# Calculated surface energy, density of states near the Fermi level, work function and mean nearest-neighbour distance of films that contain silicon

Values of surface energy, density of states near the Fermi level, work function and mean nearest-neighbour distance were computed with PBEsol in VASP 6.6.1 for 16 films that contain silicon. They are listed below.

\begin{tabular}{lrrrrrr}
\hline
crystal & crystal structure & film & surface energy (J/m²) & DOS within 0.2 eV of the Fermi level (states/eV per atom) & work function (eV) & mean nearest-neighbour distance (Å) \\
\hline
Pd2SiGe(010) & P2\_1/m & 3.5 Å & 1.283 & 0.5 & 4.636 & 2.39 \\
Ti2NiPtSi2(010) & P2\_1/m & 7.4 Å & 2.673 & 0.9 & 4.619 & 2.38 \\
CoSi2(110) & fluorite & 5.6 Å & 1.955 & 0.5 & 4.950 & 2.28 \\
Ni2Pd3PtSi3(010) & Amm2 & 5.3 Å & 2.144 & 0.4 & 4.742 & 2.31 \\
ZrWSi(010) & Ima2 & 6.2 Å & 3.005 & 1.2 & 3.477 & 2.51 \\
Si3GeC2(11-20) & P3m1 & 9.8 Å & 0.844 & 0.1 & 4.529 & 1.93 \\
TiIrSi2(110) & Pmc2\_1 & 8.9 Å & 1.119 & 0.5 & 4.743 & 2.40 \\
W3Si4Ge2(010) & Fmm2 & 6.9 Å & 2.146 & 0.7 & 4.402 & 2.54 \\
HfTiSiGe(010) & P2\_1/m & 3.7 Å & 1.984 & 1.2 & 4.193 & 2.57 \\
WMoSi4(100) & C2/m & 12.1 Å & 2.607 & 0.4 & 4.606 & 2.56 \\
CoNiSi4(001) & C2/m & 6.4 Å & 2.007 & 0.4 & 4.987 & 2.28 \\
NiIrSi2(100) & Pmn2\_1 & 5.2 Å & 2.222 & 0.4 & 4.880 & 2.29 \\
LaNi2Si(11-20) & R-3m & 8.0 Å & 1.616 & 0.8 & 3.781 & 2.45 \\
ZrSi2(001) & Cmcm & 3.7 Å & 1.799 & 0.5 & 4.183 & 2.48 \\
PdPtSi2(100) & Pmn2\_1 & 3.6 Å & 1.435 & 0.6 & 4.941 & 2.41 \\
CoNiSi2(010) & Pmn2\_1 & 5.2 Å & 2.836 & 1.0 & 4.987 & 2.26 \\
\hline
\end{tabular}

Crystals with a larger work function mostly have a smaller mean nearest-neighbour distance. PdPtSi2(100) has a larger work function than Si3GeC2(11-20) (4.941 eV against 4.529 eV), but its mean nearest-neighbour distance is larger (2.41 Å against 1.93 Å). Of the crystals in the table, 3 contain cobalt. Their mean work function is 4.975 eV, while that of the others is 4.441 eV.